The following table contains ionisation energy, band gap, electron affinity and surface energy for 10 films with (010) faces. The values were calculated with VASP at the r2SCAN level.

```
crystal,crystal structure,film,ionisation energy (eV),band gap (eV),electron affinity (eV),surface energy (J/m²)
Cd3Te2Se(010),Imm2,13.5 Å,5.624,1.510,4.115,0.262
TlAgTe(010),Pnma,9.7 Å,4.650,1.226,3.424,0.284
AlIn2Sb3(010),Imm2,20.3 Å,4.791,0.954,3.837,0.464
NaHO(010),P2_1/m,15.2 Å,4.149,3.057,1.092,0.513
LiCoF4(010),P2_1/c,4.8 Å,8.376,1.126,7.250,0.534
CaH2(010),Pnma,3.5 Å,5.741,4.090,1.651,0.612
Sc4AlN5(010),Immm,8.9 Å,3.787,0.761,3.026,1.240
AlGa4InN6(010),Cm,4.9 Å,5.892,1.581,4.310,1.956
ScInN2(010),C2/m,6.5 Å,4.454,0.545,3.909,2.209
ZrO2(010),P2_1/c,10.4 Å,3.728,2.480,1.248,2.596
```

Where the ionisation energy is higher, the electron affinity is, as a rule, larger too. Against this trend, the electron affinity of CaH2(010) (1.651 eV) is smaller than that of ScInN2(010) (3.909 eV), even though the ionisation energy of CaH2(010) (5.741 eV) is higher than that of ScInN2(010) (4.454 eV). Among the crystals listed, LiCoF4(010) has the largest electron affinity, at 7.250 eV, and NaHO(010) the smallest, at 1.092 eV.